## Tabulated gap between filled and empty levels, outward shift of the neighbours and maximum atomic spin moment of aluminium vacancies in crystals that contain nitrogen

Calculations with PBEsol, carried out in the unnamed plane-wave code, provide the gap between filled and empty levels, outward shift of the neighbours and maximum atomic spin moment of the 6 aluminium vacancies in crystals that contain nitrogen listed below.

<table>
<tr><th>crystal</th><th>crystal structure</th><th>defect</th><th>gap between filled and empty levels (eV)</th><th>mean outward shift of neighbours (Å)</th><th>max. spin moment of an atom (μB)</th></tr>
<tr><td>ScAlN2</td><td>P4/mmm</td><td>Al vacancy, cell of 31 atoms</td><td>0.0</td><td>0.21</td><td>0.075</td></tr>
<tr><td>AlN</td><td>wurtzite</td><td>Al vacancy, cell of 47 atoms</td><td>0.6</td><td>0.19</td><td>0.432</td></tr>
<tr><td>Ta3Al3N8</td><td>Pm</td><td>Al vacancy (site 3 of 3), cell of 41 atoms</td><td>0.0</td><td>0.25</td><td>0.489</td></tr>
<tr><td>AlGa2N3</td><td>Imm2</td><td>Al vacancy, cell of 29 atoms</td><td>0.4</td><td>0.21</td><td>0.447</td></tr>
<tr><td>Al4GaIn7N12</td><td>P3m1</td><td>Al vacancy (site 1 of 2), cell of 23 atoms</td><td>0.0</td><td>0.34</td><td>0.511</td></tr>
<tr><td>Al2GaN3</td><td>Cmc2_1</td><td>Al vacancy (site 1 of 2), cell of 47 atoms</td><td>0.5</td><td>0.20</td><td>0.445</td></tr>
</table>

The largest maximum atomic spin moment in the table belongs to the Al vacancy in Al4GaIn7N12 (0.511 μB). The smallest belongs to the Al vacancy in ScAlN2 (0.075 μB). A tendency is apparent: where the maximum atomic spin moment is larger, the outward shift of the neighbours is usually larger as well. The tendency is not followed by the Al vacancy in Al2GaN3 and the Al vacancy in ScAlN2. Here the Al vacancy in Al2GaN3 has the larger maximum atomic spin moment, 0.445 μB compared with 0.075 μB, while its outward shift of the neighbours of 0.20 Å is smaller than the value of 0.21 Å for the Al vacancy in ScAlN2. The 3 crystals that contain gallium have a mean maximum atomic spin moment of 0.468 μB, compared with 0.332 μB for the remaining crystals.